Minimum optical phonon frequency and elastic constant C11 computed for crystals that contain caesium

Calculations with MACE-MPA-0 in MACE give the minimum optical phonon frequency and elastic constant C11 of the 18 crystals that contain caesium shown in the table.

| crystal | min. optical phonon at Γ (cm⁻¹) | C11 (GPa) |
|---|---|---|
| CsRbCl2 (P-3m1) | 41.16 | 14 |
| Cs4VBiCl12 (R-3m) | 17.18 | 16 |
| Cs3ICl2 (P-6m2) | 24.19 | 18 |
| CsRbICl (P4mm) | 23.94 | 19 |
| Cs4TlCl5 (I4) | 31.77 | 25 |
| Cs2LiInI6 (P4/mmm) | -29.71 | 30 |
| Cs2GaAuI6 (P4/mmm) | -69.22 | 35 |
| CsSnI2Cl (P4/mmm) | -80.11 | 39 |
| Cs4GePb3Br12 (Im-3m) | -63.18 | 44 |
| CsCdCl3 (cubic perovskite) | 46.17 | 46 |
| Cs2AuPI6 (P4/mmm) | -161.84 | 51 |
| CsV2P2 (I4/mmm) | 87.66 | 54 |
| CsMg4As2P (P4/mmm) | 29.15 | 58 |
| CsPt2S3 (R-3m) | 42.92 | 77 |
| CsLiBi2O6 (R3) | 85.98 | 89 |
| CsPd2O3 (R-3m) | 52.19 | 93 |
| CsAsO2 (P6_3/mmc) | -240.68 | 126 |
| CsLuTi2O6 (P4/mmm) | -200.36 | 268 |

The highest minimum optical phonon frequency in the table belongs to CsV2P2, with 87.66 cm⁻¹. The lowest belongs to CsAsO2, with -240.68 cm⁻¹. The elastic constant C11 and the minimum optical phonon frequency show no clear relation in this table.

In the table, a negative phonon frequency denotes an imaginary frequency. Its presence shows that the structure is not stable in this form.